# Computed band gap and ionisation energy of films with (11-20) faces

Here you will find calculated values of the band gap and ionisation energy for 9 films with (11-20) faces. The calculations were done with LDA in CP2K 2026.2. The crystal structures had been relaxed with PBEsol before these calculations were made.

```
crystal	crystal structure	film	band gap (eV)	ionisation energy (eV)
VGaC2(11-20)	R3m	6.5 Å	0.4	4.571
GaBAs2(11-20)	R3m	7.4 Å	0.7	5.115
CuH(11-20)	wurtzite	8.5 Å	0.7	4.861
SiGe3(11-20)	P3m1	11.9 Å, H-capped	0.9	4.145
AlGa2As2P(11-20)	P3m1	7.9 Å	1.0	5.290
GaInSb2(11-20)	P3m1	4.5 Å	1.3	5.199
CdTe(11-20)	wurtzite	11.5 Å	1.5	5.479
ZnCd3Se4(11-20)	P3m1	8.4 Å	1.6	5.927
ZnS(11-20)	P6_3mc	3.8 Å	3.1	6.243
```

Of all crystals in the table, ZnS(11-20) has the largest band gap (3.1 eV) and VGaC2(11-20) the smallest (0.4 eV). The band gap and the ionisation energy tend to go together in this table: a larger band gap usually comes with a higher ionisation energy. SiGe3(11-20) and GaBAs2(11-20) go against this tendency. The band gap of SiGe3(11-20) (0.9 eV) is larger than that of GaBAs2(11-20) (0.7 eV), yet its ionisation energy (4.145 eV) is lower than the ionisation energy of GaBAs2(11-20) (5.115 eV). The 4 crystals that contain gallium have a mean band gap of 0.8 eV, and the others one of 1.6 eV.